### Computed values for crystals of space group I-4m2 that contain silicon: volume per atom and formation energy

Using SevenNet with SevenNet-l3i5, the volume per atom and formation energy were calculated for 14 crystals of space group I-4m2 that contain silicon, and the results are gathered in the table. Note on the columns: the mean atomic mass is derived from the formula, not from the calculations.

```
crystal,volume per atom (Å³),mean atomic mass (u),formation energy (eV/atom)
Hf2TiSiO8,11.6,47,-3.19
TiSi2SnO8,10.5,29,-2.41
ZrSi2SnO8,11.2,33,-2.57
TiSiSn2O8,11.7,37,-2.09
YTaSi2O8,11.3,38,-2.94
LaSiGe,23.1,80,-0.68
Si2GeSnO8,10.3,31,-1.93
SrEuSi4,21.9,59,-0.44
HfTiSi2O8,10.5,34,-2.97
HfSi2SnO8,11.0,40,-2.62
HfSiO4,11.5,45,-2.89
Si2Ge3C,18.5,48,0.37
GdPdRuSi2,17.1,84,-0.88
CoNi2Ru3Si3,13.7,63,-0.01
```

Of all entries, LaSiGe shows the largest volume per atom, 23.1 Å³, and Si2GeSnO8 the smallest, 10.3 Å³. Looking down the table, the crystals with a larger volume per atom mostly show a higher mean atomic mass as well. TiSiSn2O8 does not fit this tendency: its volume per atom is larger than that of HfSi2SnO8 (11.7 Å³ against 11.0 Å³), yet its mean atomic mass is lower (37 u against 40 u). When a single element is replaced by the next heavier member of its group, the volume per atom does not change in one direction (TiSi2SnO8 10.5 Å³, ZrSi2SnO8 11.2 Å³, HfSi2SnO8 11.0 Å³). The mean volume per atom is 11.1 Å³ among the 9 crystals that contain oxygen and 18.9 Å³ among the rest.